The table gives calculated maximum gap near the Fermi level and substitution energy for 10 point defects in crystals that contain aluminium. The calculations were done in the unnamed plane-wave code at the r2SCAN level.

| crystal | crystal structure | defect | max. gap near the Fermi level (eV) | substitution energy (eV) |
|---|---|---|---|---|
| MgAl2O4 | Cmcm | S-doped, cell of 70 atoms | 4.7 | 6.174 |
| LaAlO3 | R-3c | Zn-doped, cell of 70 atoms | 4.3 | 6.699 |
| AlGa3O6 | R3 | Ge-doped, cell of 40 atoms | 3.5 | 3.400 |
| ZnAl2O4 | spinel | Co-doped, cell of 28 atoms | 2.5 | 1.211 |
| YSc3Al2N6 | C2 | Mg-doped, cell of 36 atoms | 1.2 | 1.469 |
| GaAlP2 | P3m1 | Pb-doped, cell of 36 atoms | 0.9 | 2.760 |
| Al6Ge5 | R-3c | As-doped, cell of 66 atoms | 0.6 | 0.111 |
| AlIn5As6 | Cm | Zn-doped, cell of 24 atoms | 0.5 | 0.686 |
| ScAlN2 | P-3m1 | Ti-doped, cell of 48 atoms | 0.5 | 0.223 |
| Al2In3As5 | R3m | Pb-doped, cell of 40 atoms | 0.2 | 1.557 |

Crystals with a higher substitution energy mostly also have a larger maximum gap near the Fermi level. This does not hold for Pb-doped Al2In3As5 and As-doped Al6Ge5, though: the substitution energy of Pb-doped Al2In3As5 is higher (1.557 eV compared with 0.111 eV), yet its maximum gap near the Fermi level is smaller than that of As-doped Al6Ge5 (0.2 eV compared with 0.6 eV).

The same thing happens with Pb-doped GaAlP2 and Co-doped ZnAl2O4. Even though Pb-doped GaAlP2 has the higher substitution energy, at 2.760 eV versus 1.211 eV, its maximum gap near the Fermi level is smaller: 0.9 eV for Pb-doped GaAlP2 and 2.5 eV for Co-doped ZnAl2O4. The maximum gap near the Fermi level ranges from 0.2 eV for Pb-doped Al2In3As5 up to 4.7 eV for S-doped MgAl2O4. For these neutral defects, the energies assume that atoms are exchanged with the pure elements.